**Summary of minimum direct gaps for crystals that contain oxygen**

Using VASP with BLYP, we calculated the minimum direct gaps of 15 crystals that contain oxygen. The table summarizes the values. The crystal structures had been relaxed with PBE before these calculations were run. The mean atomic mass in the table is not a result of the calculations. It follows directly from the formula.

| crystal | mean atomic mass (u) | minimum direct gap (eV) |
|---|---|---|
| AgReO4 (I4_1/a) | 59.7 | 2.5 |
| Y2BiSbO7 (Imma) | 56.4 | 2.8 |
| La3ScO6 (R-3) | 55.8 | 4.1 |
| CsLaZr2O6 (Amm2) | 55.0 | 3.5 |
| Ag3BO3 (R-3c) | 54.6 | 1.0 |
| Sr2ZrHfO6 (I4/m) | 54.1 | 4.0 |
| LaGaO3 (I4/mcm) | 51.3 | 3.4 |
| Zr3HfO8 (Immm) | 48.3 | 3.7 |
| LaAlO3 (I4/mcm) | 42.8 | 3.9 |
| HfTi2RuO8 (P422) | 41.9 | 0.4 |
| GeO2 (I-4m2) | 34.9 | 3.4 |
| Al2GaInO6 (R3) | 33.5 | 3.3 |
| SrLi2Nb2O7 (I4/mmm) | 33.3 | 1.9 |
| GaPO4 (P3_121) | 27.4 | 4.5 |
| Sc3AlO6 (R3) | 25.8 | 4.4 |

Of the crystals in the table, GaPO4 has the largest minimum direct gap, at 4.5 eV, and HfTi2RuO8 has the smallest, at 0.4 eV. Knowing the mean atomic mass of a crystal in this table says little about its minimum direct gap. The mean atomic mass of Ag3BO3 (54.6 u) is close to that of Sr2ZrHfO6 (54.1 u), but the minimum direct gap is clearly different, at 1.0 eV against 4.0 eV.